**Minimum optical phonon frequency, Young's modulus and mean nearest-neighbour distance for crystals of three elements, as calculated**

The following table holds 8 crystals of three elements. For each of them the minimum optical phonon frequency, Young's modulus and mean nearest-neighbour distance were calculated with PET-MAD-S 1.6, and the program used was UPET.

```
crystal                min. optical phonon at Γ (cm⁻¹)  Young's modulus (GPa)  mean nearest-neighbour distance (Å)
Hf4NbN5 (I4/mmm)                                  56.4                  274.8                                 2.23
ZrNb3C4 (Pmmm)                                   109.6                  431.5                                 2.25
Ta2Nb3N5 (P-6m2)                                  86.5                  514.3                                 2.22
BaW2Se6 (C2/m)                                    28.8                   55.6                                 2.54
Al3As2P (I-4m2)                                   97.3                  105.7                                 2.42
TiPdSn (half-Heusler)                            190.5                  136.0                                 2.67
Y3GaP4 (Pm-3m)                                  −116.7                  114.1                                 2.81
Nb3CN2 (Immm)                                    −64.9                  305.5                                 2.18
```

The Young's modulus ranges from 55.6 GPa for BaW2Se6 up to 514.3 GPa for Ta2Nb3N5. As a rule of thumb, a larger mean nearest-neighbour distance goes with a lower Young's modulus in this table, with some exceptions. TiPdSn and Al3As2P go against this. Although TiPdSn has the larger mean nearest-neighbour distance of the two (2.67 Å and 2.42 Å), its Young's modulus of 136.0 GPa is higher than the 105.7 GPa of Al3As2P.

When you read the phonon frequencies below, look first for negative numbers. By convention these denote imaginary frequencies, which show that the structure in this form is not stable.